**Table of maximum zone-centre phonon frequency without LO shift, minimum optical phonon frequency and elastic constant C11 for crystals of space group P-6m2**

For 13 crystals of space group P-6m2, we calculated the maximum zone-centre phonon frequency without LO shift, minimum optical phonon frequency and elastic constant C11 with PET-OMAD-S, using UPET, and gathered the results in the table.

\begin{tabular}{lrrr}
\hline
crystal & max. phonon at Γ, no LO shift (cm⁻¹) & min. optical phonon at Γ (cm⁻¹) & C11 (GPa) \\
\hline
Sc3Hf & 174.44 & 72.46 & 98 \\
Sc2CuSnN4 & 669.07 & -163.19 & 187 \\
InCuPd2 & 234.30 & 81.52 & 142 \\
Ta2NbP3 & 396.82 & 120.92 & 258 \\
CdPt2Sn & 166.73 & 102.57 & 136 \\
VW3N4 & 573.05 & 74.10 & 564 \\
Pd2TeSe & 189.76 & 84.44 & 139 \\
LaSb2As3 & 177.95 & 49.12 & 79 \\
TaNb4C5 & 641.36 & 65.19 & 428 \\
Zr4AlSn & 277.10 & 76.89 & 180 \\
Mo2AsP & 416.24 & 181.30 & 278 \\
HfTi2NbN4 & 688.33 & 93.45 & 472 \\
Li2AgAuSn2 & 322.66 & 20.65 & 93 \\
\hline
\end{tabular}

Of all the crystals here, VW3N4 has the highest elastic constant C11 (564 GPa) and LaSb2As3 the lowest (79 GPa). Crystals with a higher maximum zone-centre phonon frequency without LO shift tend to have a higher elastic constant C11 as well, though not in every case.

Li2AgAuSn2 and Pd2TeSe go against this trend. Li2AgAuSn2 has the higher maximum zone-centre phonon frequency without LO shift (322.66 cm⁻¹ against 189.76 cm⁻¹), yet its elastic constant C11 is lower, at 93 GPa against 139 GPa. Sc2CuSnN4 and VW3N4 break the pattern too: Sc2CuSnN4 has the higher maximum zone-centre phonon frequency without LO shift (669.07 cm⁻¹ against 573.05 cm⁻¹), yet its elastic constant C11 is lower than that of VW3N4 (187 GPa against 564 GPa). In the table of phonon frequencies, a negative value marks an imaginary frequency. When one shows up, the crystal is not stable in this particular structure.